Calculated work function and mean nearest-neighbour distance of sheets that contain selenium

This table gives work function and mean nearest-neighbour distance for 16 sheets that contain selenium. None of these values are measured. They come from LDA calculations carried out in the unnamed plane-wave code.

```
crystal              form  work function (eV)  mean nearest-neighbour distance (Å)
InBiSe3      single layer                6.03                                2.742
Ta3VSe8      single layer                5.05                                2.506
ZrSnSe4      single layer                6.02                                2.663
ScInSe3      single layer                6.32                                2.631
Ta3NbSe8     single layer                5.10                                2.533
ZrSnSe2S2    single layer                6.29                                2.588
Au2Te2Se     single layer                4.93                                2.694
CuSe2C2N2    single layer                5.40                                1.437
Ta3CrTe3Se5  single layer                4.98                                2.518
GaInSe3      single layer                6.05                                2.561
Bi3Se4           2 layers                4.81                                2.876
VSe2         single layer                5.24                                2.436
Ta3CrTe4Se4  single layer                4.96                                2.559
Ta3CrSe8     single layer                5.01                                2.494
TiTa3Se8     single layer                5.17                                2.523
Ta3MoSe8     single layer                5.00                                2.516
```

For this set of crystals, the mean nearest-neighbour distance does not follow the work function in any obvious way. If we separate out the 3 crystals that contain indium, their mean work function comes to 6.13 eV, against 5.23 eV for the rest.